## Transverse speed of sound, maximum zone-centre phonon frequency without LO shift, minimum direct gap and minimum optical phonon frequency in a set of crystals of three elements

We calculated the transverse speed of sound, maximum zone-centre phonon frequency without LO shift, minimum direct gap and minimum optical phonon frequency of 13 crystals of three elements with PBEsol, using VASP 6.6.1, and the results are collected in the table.

| crystal | structure | transverse speed of sound (km/s) | max. phonon at Γ, no LO shift (cm⁻¹) | minimum direct gap (eV) | min. optical phonon at Γ (cm⁻¹) |
|---|---|---|---|---|---|
| TiSiO4 | Pmc2_1 | 3.3 | 1147.0 | 3.739 | 37 |
| MgSe2O5 | C2/c | 2.7 | 851.4 | 3.480 | 67 |
| CaBe2N2 | P-3m1 | 6.8 | 810.5 | 2.838 | 260 |
| Mg3Se2S | P3m1 | 2.3 | 357.5 | 2.558 | 46 |
| Al5InP6 | P31m | 3.8 | 443.6 | 2.086 | 82 |
| GeSnS4 | I-4 | 1.7 | 383.7 | 1.999 | 77 |
| Zn2CdS3 | I-4m2 | 2.5 | 317.2 | 1.557 | 60 |
| Zr3Ge3N8 | R-3m | 3.5 | 826.3 | 1.478 | 92 |
| Ga5InP6 | Pmm2 | 3.4 | 379.4 | 1.373 | 63 |
| Al2PN | Pmc2_1 | 4.8 | 665.0 | 0.622 | 130 |
| ScInN2 | P4/nmm | 4.3 | 585.5 | 0.521 | 114 |
| Ag2PbS2 | P-3m1 | 1.7 | 249.3 | 0.246 | 51 |
| Pb2SeS | Pmn2_1 | 1.9 | 181.3 | 0.164 | 27 |

The minimum optical phonon frequency and the transverse speed of sound tend to move together. A higher minimum optical phonon frequency usually comes with a higher transverse speed of sound, but not in every case. One exception is GeSnS4 compared with TiSiO4. Although the minimum optical phonon frequency of GeSnS4 is higher, at 77 cm⁻¹ against 37 cm⁻¹, its transverse speed of sound of 1.7 km/s is lower than the 3.3 km/s of TiSiO4. Averaged over the 4 crystals that contain nitrogen, the transverse speed of sound comes to 4.8 km/s. For the remaining crystals the mean is 2.6 km/s.